Fermi velocity and density of states near the Fermi level for a set of crystals of four elements

For this part of the work we calculated the Fermi velocity and density of states near the Fermi level of 12 crystals of four elements, using PW91 as implemented in SIESTA 5.4.2, and the results are collected in the table below. All calculations start from structures that had previously been relaxed with PBE. The column for mean atomic mass is derived from the formulas alone and required no calculation.

| crystal | structure | mean Fermi velocity (×10⁵ m/s) | mean atomic mass (u) | DOS within 0.2 eV of the Fermi level (states/eV per atom) |
|---|---|---|---|---|
| LiInCdNi | F-43m | 8.497 | 73.22 | 0.391 |
| TaNbSiC | P4/mmm | 5.966 | 78.49 | 0.518 |
| MnInNiSn | F-43m | 5.036 | 86.79 | 0.428 |
| CdSnBiSb | R3m | 4.472 | 140.47 | 0.189 |
| VWCO | R3m | 4.036 | 65.70 | 0.492 |
| MgZnFeNi | Pmm2 | 3.885 | 51.06 | 0.555 |
| ZrMnInAu | P4mm | 3.510 | 114.49 | 0.734 |
| FeNiPdPt | Pmmm | 3.364 | 104.01 | 0.796 |
| VWAsC | R3m | 3.093 | 80.43 | 0.599 |
| ZnFeNiAg | Pmm2 | 3.084 | 71.95 | 0.812 |
| TiZnNiCu | P4mm | 3.050 | 58.87 | 0.737 |
| ZnFeNiAu | Pmm2 | 2.765 | 94.22 | 0.872 |

There is a general tendency for the density of states near the Fermi level to be lower where the Fermi velocity is higher, even if not every crystal follows it. This tendency does not hold everywhere. TaNbSiC has a higher Fermi velocity than CdSnBiSb (5.966 ×10⁵ m/s against 4.472 ×10⁵ m/s), yet its density of states near the Fermi level of 0.518 states/eV per atom is higher than the 0.189 states/eV per atom of CdSnBiSb. The density of states near the Fermi level ranges from 0.189 states/eV per atom for CdSnBiSb up to 0.872 states/eV per atom for ZnFeNiAu. On average, the density of states near the Fermi level is 0.759 states/eV per atom among the 4 crystals that contain iron, compared with 0.511 states/eV per atom among the rest of the table.